# A table of electron affinity and band gap for films that contain oxygen

We calculated the electron affinity and band gap of 11 films that contain oxygen with r2SCAN. The calculations used VASP. The table gives the results. All geometries had been optimized with PBE before this work.

```
crystal         crystal structure    film  electron affinity (eV)  band gap (eV)
Ba2YTaO6(110)               Fm-3m   9.0 Å                    2.78           2.71
SnO2(100)                    I4/m  16.2 Å                    6.52           0.95
Bi2TeO2(101)               I4/mmm   7.7 Å                    3.18           1.17
CaO(110)                rock salt   6.8 Å                    1.13           2.72
CdPdO2(110)                  Pmna   3.5 Å                    4.77           0.88
Y2O3(0001)                   R-3c  15.2 Å                    0.74           2.89
Li2ZrO3(010)                 C2/c   9.1 Å                    2.15           3.54
Ba2CaMoO6(110)              Fm-3m   9.0 Å                    3.17           2.21
HfSiO4(110)              I4_1/amd   4.7 Å                    3.78           4.44
GeO2(001)                    Pa-3   7.1 Å                    6.36           2.01
GeSnO4(100)                  Cmmm  16.3 Å                    7.29           0.92
```

The largest band gap in the table belongs to HfSiO4(110) (4.44 eV). The smallest band gap belongs to CdPdO2(110) (0.88 eV). Crystals with a larger band gap tend to have a smaller electron affinity. Compare HfSiO4(110) with Ba2YTaO6(110). The band gap of HfSiO4(110) is larger, at 4.44 eV against 2.71 eV. But its electron affinity is larger, at 3.78 eV against 2.78 eV.